## Crystals that contain tin: minimum direct gaps

The table lists minimum direct gaps for 13 crystals that contain tin, calculated with PBE in VASP. The input structures are PBEsol relaxed structures. Mean atomic mass is not a calculated result. It follows from the formula.

| crystal | structure | mean atomic mass (u) | minimum direct gap (eV) |
|---|---|---|---|
| Al2SnO5 | Pnma | 31.6 | 2.6 |
| Sn4TeSe4S3 | P3m1 | 84.5 | 0.7 |
| ZrTiSn2O6 | P4mm | 47.3 | 2.3 |
| ZrTiSn2O6 | P4/mmm | 47.3 | 1.1 |
| Zr2SiSnO8 | Cmm2 | 38.1 | 2.9 |
| GeSnTeS | R3m | 87.8 | 0.2 |
| BaCaSn2O6 | P4/mmm | 51.1 | 2.1 |
| Si2SnO6 | C222 | 30.1 | 3.3 |
| HfSiSn2O8 | Cmm2 | 47.7 | 2.1 |
| Ba3SrSn4O12 | Pmm2 | 58.3 | 1.3 |
| Si2SnO6 | C2 | 30.1 | 3.6 |
| Sn3N4 | I-43d | 58.9 | 0.3 |
| HfCd2SnO6 | P4/m | 61.8 | 1.4 |

On the whole, mean atomic mass runs against minimum direct gap: the larger the minimum direct gap, the lower the mean atomic mass, with exceptions. Compare BaCaSn2O6 and ZrTiSn2O6 (P4/mmm). BaCaSn2O6 has a larger minimum direct gap (2.1 eV vs 1.1 eV), but its mean atomic mass is higher: 51.1 u vs 47.3 u.